Crystals of three elements and their formation energies

This table gives formation energies for 19 crystals of three elements. The values are not measured. They were calculated with PBE, using VASP 6.6.1. The mean atomic mass in the table is not a result of the calculations. It follows directly from the chemical formula.

| crystal | structure | mean atomic mass (u) | formation energy (eV/atom) |
|---|---|---|---|
| SiGe3Sn4 | Pm | 90.10 | 0.11 |
| CuAgSn2 | P-6m2 | 102.21 | 0.01 |
| CrGeTe2 | Pnnm | 94.96 | 0.01 |
| NaEuZn2 | P4/mmm | 76.43 | −0.07 |
| AuAsO2 | P4mm | 75.97 | −0.12 |
| FeCo3Te8 | R-3 | 104.45 | −0.16 |
| CaGa8Co4 | I4/mmm | 64.12 | −0.29 |
| FeW2B2 | P4/mbm | 89.03 | −0.39 |
| VWN | R3m | 82.93 | −0.46 |
| Zr5Ga3Co | P6_3/mcm | 80.47 | −0.47 |
| PtSnSe | P2_13 | 130.92 | −0.56 |
| ZrMoS5 | Pm | 49.64 | −0.58 |
| NaBiS2 | Cmmm | 74.02 | −0.74 |
| CaZnTe2 | R-3m | 90.16 | −0.82 |
| Zr4SeS7 | R3m | 55.69 | −1.52 |
| CuSiO3 | Pmn2_1 | 27.93 | −1.68 |
| NbCuO3 | R-3c | 40.89 | −1.92 |
| Mg3CuO4 | C2/m | 25.06 | −2.12 |
| HfMnO3 | R-3 | 56.29 | −2.64 |

When the crystals are compared by formation energy, those with a higher formation energy mostly also have a higher mean atomic mass. Compare NaEuZn2 and PtSnSe. NaEuZn2 has the higher formation energy, −0.07 eV/atom against −0.56 eV/atom. Its mean atomic mass, however, is lower: 76.43 u against 130.92 u. SiGe3Sn4 has the highest formation energy, 0.11 eV/atom. HfMnO3 has the lowest, −2.64 eV/atom.